The band gaps of crystals of space group Imm2 that contain arsenic from calculation

The table lists the band gaps of 9 crystals of space group Imm2 that contain arsenic, calculated with PBE+D3(BJ) in GPAW. Before these calculations, the geometries were relaxed with PBE. The mean atomic mass requires no calculation, since the formula alone fixes it.

| crystal | band gap (eV) | mean atomic mass (u) |
|---|---|---|
| Al2Ga3As3N2 | 0.00 | 51.6 |
| Al3SbAs2 | 1.12 | 58.8 |
| Al2Ga3As3P2 | 1.26 | 55.0 |
| GaIn2SbAs2 | 0.00 | 95.2 |
| Al2Ga3Sb2As3 | 0.35 | 73.1 |
| GaIn2As2P | 0.00 | 80.0 |
| Ga3As2P | 0.64 | 65.0 |
| GaIn2As2N | 0.00 | 77.2 |
| Al3As2P | 1.46 | 43.6 |

Ordered by band gap, the crystals fall roughly into the reverse order of mean atomic mass. One departure from this trend concerns Ga3As2P and Al2Ga3As3N2. Although the band gap of Ga3As2P is larger (0.64 eV versus 0.00 eV), its mean atomic mass is higher (65.0 u versus 51.6 u). Of the crystals listed, 3 contain indium. Their band gap averages 0.00 eV, that of the others 0.81 eV.